Crystals of space group P-6m2 and their elastic constant C12, band gap and elastic constant C11

Calculations with r2SCAN+D3(BJ), carried out in the unnamed plane-wave code, yielded the elastic constant C12, band gap and elastic constant C11 of the 11 crystals of space group P-6m2 shown in the table.

| crystal | C12 (GPa) | band gap (eV) | C11 (GPa) |
|---|---|---|---|
| ZnSiN2 | 223.98 | 0.000 | 303.77 |
| HfMoS4 | 68.21 | 0.000 | 180.56 |
| TaMoS4 | 66.69 | 0.000 | 218.40 |
| NbMoS4 | 66.21 | 0.000 | 206.80 |
| WMoS4 | 60.09 | 0.973 | 245.94 |
| WMoSe2S2 | 50.40 | 0.558 | 220.29 |
| WMoSe4 | 43.89 | 1.021 | 195.33 |
| WMoTe2Se2 | 33.85 | 0.387 | 164.41 |
| WTeSe | 32.24 | 0.617 | 172.21 |
| Ga2SeS | 29.79 | 1.641 | 112.91 |
| Ga2TeSe | 23.48 | 0.632 | 90.19 |

A higher elastic constant C12 is in general accompanied by a smaller band gap. An exception is formed by WMoS4 and WMoTe2Se2: WMoS4 has the higher elastic constant C12 (60.09 GPa against 33.85 GPa), yet its band gap is larger (0.973 eV against 0.387 eV). A similar exception is presented by WMoSe4 in comparison with WTeSe. Although a higher elastic constant C12 is computed for WMoSe4 (43.89 GPa, against 32.24 GPa for WTeSe), a band gap of 1.021 eV is obtained, which is larger than the value of 0.617 eV for WTeSe.